This table holds 14 crystals that contain lead. Its columns give the formation energy, mean nearest-neighbour distance and effective electron mass. All values came from r2SCAN+rVV10 calculations in VASP 6.6.1.

\begin{tabular}{lrrr}
\hline
crystal & formation energy (eV/atom) & mean nearest-neighbour distance (Å) & electron mass (mₑ) \\
\hline
SnPbTe2 (Amm2) & -0.352 & 2.9644 & 0.19 \\
CdPbTeSe (P3m1) & -0.437 & 2.7699 & 0.35 \\
Pb4TeSeS2 (Pm) & -0.602 & 2.9327 & 0.45 \\
Pb4TeSe2S (Pm) & -0.605 & 2.9489 & 0.34 \\
YPbPI2 (P-6m2) & -0.754 & 3.0223 & 1.09 \\
SnPbI4 (R-3m) & -0.900 & 3.2085 & 0.36 \\
ZnPbO2 (P4mm) & -1.241 & 2.0972 & 0.72 \\
SnPbCl4 (R-3m) & -1.248 & 2.8783 & 0.70 \\
PbO (Pbcm) & -1.302 & 2.2333 & 0.33 \\
SnPb5O8 (P-1) & -1.373 & 2.1325 & 0.93 \\
SnPb2O4 (P1) & -1.405 & 2.1085 & 0.80 \\
Sr3PbO4 (I4mm) & -2.430 & 2.3739 & 0.70 \\
Sc2PbB2O7 (R32) & -2.827 & 1.6043 & 0.97 \\
HfPbO3 (cubic perovskite) & -2.880 & 2.2247 & 0.28 \\
\hline
\end{tabular}

We saw a tendency in the table. Where the formation energy was higher, the mean nearest-neighbour distance was mostly larger too. ZnPbO2 went against this. Its formation energy was higher than that of Sr3PbO4 (-1.241 eV/atom against -2.430 eV/atom). Yet its mean nearest-neighbour distance was smaller: 2.0972 Å against 2.3739 Å. ZnPbO2 and SnPbCl4 had nearly the same formation energy, -1.241 eV/atom and -1.248 eV/atom. Their mean nearest-neighbour distance differed clearly: 2.0972 Å against 2.8783 Å.